The formation energy and transverse speed of sound below are computed values. We got them with PBEsol in the unnamed code, for 6 crystals of space group C2/m that contain sulfur.

```
crystal   formation energy (eV/atom)  transverse speed of sound (km/s)
PbSbS2Br                     -0.5514                             1.662
Cd5PbS6                      -0.5643                             2.297
Nb2S5                        -0.6298                             2.131
BaW2S6                       -0.8812                             1.865
Y2Si2S7                      -1.2003                             2.734
YS2                          -1.8221                             2.816
```

Put the transverse speed of sound next to the formation energy. Mostly, when one goes up, the other goes down. But look at Cd5PbS6 and BaW2S6. Cd5PbS6 has the higher transverse speed of sound, 2.297 km/s against 1.865 km/s. Yet its formation energy is higher: -0.5643 eV/atom against -0.8812 eV/atom.